# Magnesium vacancies: outward shift of the neighbours and defect formation energy

The table lists the outward shift of the neighbours and defect formation energy of 13 magnesium vacancies, which we calculate with MACE-MPA-0 in MACE 0.3.16.

| crystal | crystal structure | defect | mean outward shift of neighbours (Å) | defect formation energy (eV) |
|---|---|---|---|---|
| Mg2PtSi | P6_3/mmc | Mg vacancy, cell of 31 atoms | -0.2 | -0.057 |
| MgAlAg2 | Heusler | Mg vacancy, cell of 31 atoms | -0.2 | 0.916 |
| MgCdSe2 | I-42d | Mg vacancy, cell of 31 atoms | -0.1 | 3.329 |
| MgZn3TeS3 | P3m1 | Mg vacancy, cell of 31 atoms | 0.0 | 4.266 |
| MgHgS2 | R3m | Mg vacancy, cell of 27 atoms | 0.0 | 4.637 |
| Mg2Sn | P-62m | Mg vacancy (next to 6 Mg and 6 Sn), cell of 35 atoms | 0.0 | 0.290 |
| MgGeN2 | P3m1 | Mg vacancy, cell of 35 atoms | 0.0 | 6.761 |
| Mg14HfSn | Amm2 | Mg vacancy (site 7 of 7), cell of 31 atoms | 0.0 | 1.007 |
| Mg3FeB8 | Cmmm | Mg vacancy (site 1 of 2), cell of 23 atoms | 0.0 | 1.654 |
| MgO | rock salt | Mg vacancy, cell of 53 atoms | 0.1 | 5.119 |
| MgZnO2 | R-3m | Mg vacancy, cell of 27 atoms | 0.2 | 6.020 |
| MgO2 | Pa-3 | Mg vacancy, cell of 23 atoms | 0.2 | 6.978 |
| MgCdCl4 | – | Mg vacancy, sheet, cell of 23 atoms | 0.3 | 6.514 |

A larger outward shift of the neighbours largely goes together with a higher defect formation energy, though not for every pair of crystals. The tendency does not hold for the Mg vacancy in Mg2Sn and the Mg vacancy in MgCdSe2. With an outward shift of the neighbours of 0.0 Å, the Mg vacancy in Mg2Sn exceeds the Mg vacancy in MgCdSe2 (-0.1 Å) in this respect, but its defect formation energy of 0.290 eV is lower than that of the Mg vacancy in MgCdSe2, which is 3.329 eV. The Mg vacancy in MgO and the Mg vacancy in MgGeN2 form a further counterexample. Although the Mg vacancy in MgO has the larger outward shift of the neighbours (0.1 Å versus 0.0 Å), it has a lower defect formation energy, with 5.119 eV against 6.761 eV for the Mg vacancy in MgGeN2. For the 3 crystals that contain oxygen, we find a mean defect formation energy of 6.039 eV. The remaining crystals average 2.932 eV. The energies given here are for neutral defects, with the pure elements as the source and sink of atoms.